For 13 films that contain scandium, the surface energy and mean nearest-neighbour distance were calculated with PET-OMAD-S, using UPET, and are summarised in the table.

| crystal | crystal structure | film | surface energy (J/m²) | mean nearest-neighbour distance (Å) |
|---|---|---|---|---|
| ScN(110) | rock salt | 9.5 Å | 2.84 | 2.106 |
| YSc2AlN4(010) | C2/m | 6.4 Å | 2.16 | 2.006 |
| ScCuSi(10-10) | P-62m | 5.5 Å | 2.00 | 2.519 |
| ScVSi2(100) | Pmn2_1 | 7.2 Å | 1.75 | 2.469 |
| ScAg2(100) | I4/mmm | 3.6 Å | 1.57 | 2.764 |
| Sc2Al(10-10) | P6_3/mmc | 8.4 Å | 1.52 | 2.851 |
| YSc4N5(110) | I4/mmm | 9.1 Å | 1.17 | 2.187 |
| ScAlN2(110) | P4/mmm | 8.7 Å | 1.16 | 2.065 |
| ScBi(110) | rock salt | 12.6 Å | 0.99 | 2.930 |
| LuScBiSb(11-20) | R3m | 8.6 Å | 0.87 | 2.892 |
| Sc2TeSeO(11-20) | R3m | 5.5 Å | 0.61 | 2.322 |
| ScBN2(001) | C2/m | 14.6 Å | 0.60 | 1.658 |
| Sc2SeS2(100) | I-4m2 | 7.6 Å | 0.48 | 2.459 |

For ScN(110), a surface energy of 2.84 J/m² is obtained, the highest in the table. The lowest, 0.48 J/m², is obtained for Sc2SeS2(100). For the crystals listed, the mean nearest-neighbour distance shows no clear dependence on the surface energy. Sc2TeSeO(11-20) and ScBN2(001) have nearly the same surface energy (0.61 J/m² and 0.60 J/m²) but clearly different values of the mean nearest-neighbour distance (2.322 Å and 1.658 Å).